## Formation energy and volume per atom of crystals that contain iron

For 10 crystals that contain iron I computed the formation energy and volume per atom using PBE+U as implemented in VASP. The values are collected below. Mean atomic masses follow from the formulas and are given here only for comparison.

\begin{tabular}{lrrrr}
\hline
crystal & structure & mean atomic mass (u) & formation energy (eV/atom) & volume per atom (Å³) \\
\hline
GdFe6Sn6 & P6/mmm & 92.66 & -0.097 & 17.7 \\
Cs4FeO3 & P-1 & 79.44 & -1.402 & 28.2 \\
RbFeO2 & Pna2\_1 & 43.33 & -1.785 & 18.1 \\
MnZn2Fe3O8 & C2/m & 34.37 & -1.799 & 11.1 \\
Be3Fe8CoO16 & P-4m2 & 28.17 & -1.876 & 9.9 \\
Cr2FeSbO6 & R3 & 37.76 & -1.943 & 11.4 \\
Li3Fe2SnO6 & P-1 & 28.93 & -1.976 & 10.0 \\
Rb2FeCuF6 & I4/mmm & 40.43 & -2.568 & 16.1 \\
Li2FeNiF6 & P-1 & 24.24 & -2.743 & 11.1 \\
Hf2FeO5 & Cmcm & 61.60 & -3.381 & 13.7 \\
\hline
\end{tabular}

Of all entries, Cs4FeO3 comes out with the largest volume per atom (28.2 Å³), while Be3Fe8CoO16 has the smallest (9.9 Å³). I see the volume per atom and the mean atomic mass rising together in most cases: a crystal with a larger volume per atom usually has a higher mean atomic mass. Compare Li2FeNiF6 with Li3Fe2SnO6: the first has the larger volume per atom (11.1 Å³ against 10.0 Å³) and still the lower mean atomic mass (24.24 u against 28.93 u).